# Crystals that contain tantalum: volume per atom and formation energy

Calculations with PBE in CP2K gave the volume per atom and formation energy of 10 crystals that contain tantalum, which are collected in the table.

| crystal | structure | volume per atom (Å³) | formation energy (eV/atom) |
|---|---|---|---|
| TaVCN | P3m1 | 10.10 | -0.71 |
| Sr3Ta2SnO9 | P4/mmm | 13.98 | -2.64 |
| TaNbSb2 | Imm2 | 21.73 | 0.01 |
| TaNb | P4/mmm | 18.56 | 0.17 |
| LaScTa2O8 | I-4 | 12.76 | -3.16 |
| TaInPb2O6 | P4/mmm | 14.29 | -1.81 |
| LaTaO4 | Cmc2_1 | 13.89 | -3.26 |
| ScTaAlAs | Pm | 17.64 | -0.45 |
| LaTaSiGeO8 | I-4m2 | 12.65 | -2.48 |
| Ta3V3GaGe | R3 | 15.57 | -0.15 |

The data show that a larger volume per atom is usually found alongside a higher formation energy. Compared with Sr3Ta2SnO9, TaVCN has a higher formation energy, -0.71 eV/atom against -2.64 eV/atom. Its volume per atom, however, is smaller: 10.10 Å³ against 13.98 Å³. Another exception is found for LaTaSiGeO8 and LaTaO4. Although LaTaSiGeO8 has the higher formation energy (-2.48 eV/atom, against -3.26 eV/atom for LaTaO4), its volume per atom of 12.65 Å³ is smaller than that of LaTaO4, which is 13.89 Å³. Of the crystals listed, 5 contain oxygen. Their mean volume per atom is 13.51 Å³, while that of the others is 16.72 Å³. Of all entries, TaNbSb2 has the largest volume per atom (21.73 Å³) and TaVCN the smallest (10.10 Å³). With PBE, calculated volumes are usually a little too large, and the densities correspondingly a little too small.